Crystals of space group C2/m that contain germanium: calculated mean nearest-neighbour distance and band gap

The table lists the mean nearest-neighbour distance and band gap of 14 crystals of space group C2/m that contain germanium, calculated with PBEsol in VASP.

```
crystal      mean nearest-neighbour distance (Å)  band gap (eV)
Ge3PbTe2Se2                                2.848           0.22
Mg2Ge3                                     2.846           0.00
GeSn                                       2.735           0.00
Ge8Se5S3                                   2.718           0.00
Mn2ZnNi4Ge                                 2.484           0.00
Hf2NbGeO8                                  2.110           0.00
Hf2GeSnO8                                  2.026           1.83
Mg4ZrGeO8                                  1.960           2.73
Li4HgGeO4                                  1.927           0.00
Ge3SnO8                                    1.907           1.21
Zr2SiGeO8                                  1.874           1.28
SiGe2SnO8                                  1.845           1.83
Si6GeSnO16                                 1.792           3.49
Zn2Si2GeO8                                 1.720           2.07
```

Crystals with a larger mean nearest-neighbour distance generally have a smaller band gap, though not without exception. Compare Ge3PbTe2Se2 and Mn2ZnNi4Ge: the mean nearest-neighbour distance is larger for Ge3PbTe2Se2 (2.848 Å as opposed to 2.484 Å), yet the band gap of Ge3PbTe2Se2 is larger, at 0.22 eV against 0.00 eV.

Although the mean nearest-neighbour distance is nearly equal for Mg4ZrGeO8 and Li4HgGeO4 (1.960 Å against 1.927 Å), their band gap differs markedly: 2.73 eV against 0.00 eV. The largest mean nearest-neighbour distance here belongs to Ge3PbTe2Se2 (2.848 Å), and the smallest to Zn2Si2GeO8 (1.720 Å).

Measured band gaps are generally larger than those obtained with PBEsol. Whether each of these crystals can actually be made is not settled by such calculations. Some are known only on paper.